### Tabulated density of states near the Fermi level and mean nearest-neighbour distance for crystals that contain germanium

The density of states near the Fermi level and mean nearest-neighbour distance of 9 crystals that contain germanium were calculated with r2SCAN by means of the unnamed code. The values are reported in the table below.

```
crystal,structure,DOS within 0.2 eV of the Fermi level (states/eV per atom),mean nearest-neighbour distance (Å)
Hf3Ge2,P4/mbm,0.6,2.70
TaGeC2,P6_3mc,0.3,2.03
WSiGe,Fdd2,0.3,2.62
Si2GeC,Pmn2_1,0.1,2.02
LaAlGe,P4/nmm,0.6,2.85
PdPtGe2,Pmn2_1,0.2,2.49
NbNiGe,P6_3mc,0.5,2.47
Ta6Si2Ge,P-62m,0.8,2.63
ScRuGe2,Heusler,0.5,2.74
```

The largest mean nearest-neighbour distance in the table is found for LaAlGe (2.85 Å), and the smallest mean nearest-neighbour distance for Si2GeC (2.02 Å). The density of states near the Fermi level tends to be higher where the mean nearest-neighbour distance is larger. Comparison of WSiGe with NbNiGe shows a departure from this pattern. The mean nearest-neighbour distance of WSiGe is larger (2.62 Å compared with 2.47 Å), whereas its density of states near the Fermi level is lower (0.3 states/eV per atom compared with 0.5 states/eV per atom). The comparison of WSiGe with Ta6Si2Ge is instructive. With a mean nearest-neighbour distance of 2.62 Å and 2.63 Å, respectively, the two are almost alike in this respect, but their densities of states near the Fermi level of 0.3 states/eV per atom and 0.8 states/eV per atom are clearly distinct.